## Band gaps for a set of crystals that contain germanium

Values of band gaps were computed with r2SCAN+rVV10 in VASP 6.6.1 for 8 crystals that contain germanium. They are listed below. The crystal structures had been relaxed with PBEsol before these calculations. Unlike the other columns, the mean atomic mass is not calculated but taken from the formula.

| crystal | band gap (eV) | mean atomic mass (u) |
|---|---|---|
| NiPd2IrGe4 (Pm) | 0.000 | 94 |
| SrGeSn (P-6m2) | 0.000 | 93 |
| GeSnTeS (R3m) | 0.233 | 88 |
| CoAgGe2 (Pmc2_1) | 0.000 | 78 |
| Si4Ge7Sn (P3m1) | 0.000 | 62 |
| TiNiGe (half-Heusler) | 0.731 | 60 |
| SiGe (wurtzite) | 0.608 | 50 |
| Si2Ge (C2/m) | 0.641 | 43 |

Separating the 3 crystals that contain tin from the others gives mean band gaps of 0.078 eV and 0.396 eV, respectively. The band gap and the mean atomic mass tend to change in opposite directions: crystals with a larger band gap mostly have a lower mean atomic mass. One exception is GeSnTeS. Its band gap is larger than that of Si4Ge7Sn (0.233 eV against 0.000 eV), but its mean atomic mass, 88 u, is higher than that of Si4Ge7Sn, 62 u.